### Films with (10-10) faces that contain antimony and their minimum direct gap and ionisation energy

The table lists 9 films with (10-10) faces that contain antimony together with their minimum direct gap and ionisation energy, as calculated with HSE06@PBE in GPAW 26.7.0. All geometries come from an earlier relaxation with PBEsol.

```
crystal,crystal structure,film,minimum direct gap (eV),ionisation energy (eV)
Li6SbAs(10-10),R-3m,6.5 Å,1.091,3.68
Ga3SbAs2(10-10),–,"10 Å, Sb at the surface",0.951,4.41
Ga3Sb2As(10-10),–,"11 Å, As at the surface",1.105,5.03
Ga3Sb2P(10-10),–,"11 Å, P at the surface",0.916,5.17
AlSb(10-10),wurtzite,7.5 Å,1.698,5.21
GaSb(10-10),wurtzite,3.7 Å,2.202,5.24
Al6SbAs5(10-10),P31m,6.1 Å,1.712,5.63
Al3In3SbAs3P2(10-10),P31m,6.2 Å,1.840,5.66
Al6SbAs3P2(10-10),P31m,6.0 Å,1.773,5.75
```

As a rough rule here, the larger the minimum direct gap, the higher the ionisation energy. Li6SbAs(10-10) and Ga3Sb2P(10-10) go against this. The minimum direct gap of Li6SbAs(10-10) is larger (1.091 eV versus 0.916 eV), but its ionisation energy, 3.68 eV, is lower than the 5.17 eV of Ga3Sb2P(10-10). Al6SbAs3P2(10-10) and GaSb(10-10) break the tendency too, since GaSb(10-10) reaches the larger minimum direct gap (2.202 eV against 1.773 eV) but ends up with the lower ionisation energy (5.24 eV against 5.75 eV). At the top end of the minimum direct gap column is GaSb(10-10) (2.202 eV), and at the bottom end is Ga3Sb2P(10-10) (0.916 eV).